## Table of Fermi velocity and density of states near the Fermi level for crystals that contain silver

Listed below are 13 crystals that contain silver with their Fermi velocity and density of states near the Fermi level, all calculated with PBE using VASP. The structures were not relaxed with the method used here but with PBEsol.

```json
[
  {"crystal": "NbAg (NiAs type)", "mean Fermi velocity (×10⁵ m/s)": 2.4, "DOS within 0.2 eV of the Fermi level (states/eV per atom)": 1.098},
  {"crystal": "ZrAg (Cmcm)", "mean Fermi velocity (×10⁵ m/s)": 3.2, "DOS within 0.2 eV of the Fermi level (states/eV per atom)": 0.945},
  {"crystal": "TiCoAg2 (P4mm)", "mean Fermi velocity (×10⁵ m/s)": 3.3, "DOS within 0.2 eV of the Fermi level (states/eV per atom)": 0.656},
  {"crystal": "Ag3Rh (P-6m2)", "mean Fermi velocity (×10⁵ m/s)": 4.9, "DOS within 0.2 eV of the Fermi level (states/eV per atom)": 0.682},
  {"crystal": "ScAlAg2 (Heusler)", "mean Fermi velocity (×10⁵ m/s)": 6.1, "DOS within 0.2 eV of the Fermi level (states/eV per atom)": 0.388},
  {"crystal": "Al2NiAg (R-3m)", "mean Fermi velocity (×10⁵ m/s)": 7.2, "DOS within 0.2 eV of the Fermi level (states/eV per atom)": 0.374},
  {"crystal": "Cu2AgPt (P2/m)", "mean Fermi velocity (×10⁵ m/s)": 7.4, "DOS within 0.2 eV of the Fermi level (states/eV per atom)": 0.338},
  {"crystal": "NiCuAgSn (F-43m)", "mean Fermi velocity (×10⁵ m/s)": 8.5, "DOS within 0.2 eV of the Fermi level (states/eV per atom)": 0.387},
  {"crystal": "Al2CuAg (Pmm2)", "mean Fermi velocity (×10⁵ m/s)": 8.6, "DOS within 0.2 eV of the Fermi level (states/eV per atom)": 0.244},
  {"crystal": "In2CuAg (Pmm2)", "mean Fermi velocity (×10⁵ m/s)": 9.7, "DOS within 0.2 eV of the Fermi level (states/eV per atom)": 0.295},
  {"crystal": "AlAg (WC type)", "mean Fermi velocity (×10⁵ m/s)": 9.9, "DOS within 0.2 eV of the Fermi level (states/eV per atom)": 0.242},
  {"crystal": "Li2AlAg (F-43m)", "mean Fermi velocity (×10⁵ m/s)": 10.0, "DOS within 0.2 eV of the Fermi level (states/eV per atom)": 0.321},
  {"crystal": "Ag3Au (R-3m)", "mean Fermi velocity (×10⁵ m/s)": 13.4, "DOS within 0.2 eV of the Fermi level (states/eV per atom)": 0.266}
]
```

- NbAg has the highest density of states near the Fermi level in the set, 1.098 states/eV per atom, while AlAg has the lowest density of states near the Fermi level, 0.242 states/eV per atom.
- In general, the density of states near the Fermi level is lower where the Fermi velocity is higher.
- Li2AlAg has a higher Fermi velocity than Al2CuAg, 10.0 ×10⁵ m/s against 8.6 ×10⁵ m/s. Its density of states near the Fermi level is nevertheless higher, 0.321 states/eV per atom against 0.244 states/eV per atom.
- Averaged over the 5 crystals that contain aluminium, the density of states near the Fermi level is 0.314 states/eV per atom. The remaining crystals average 0.583 states/eV per atom.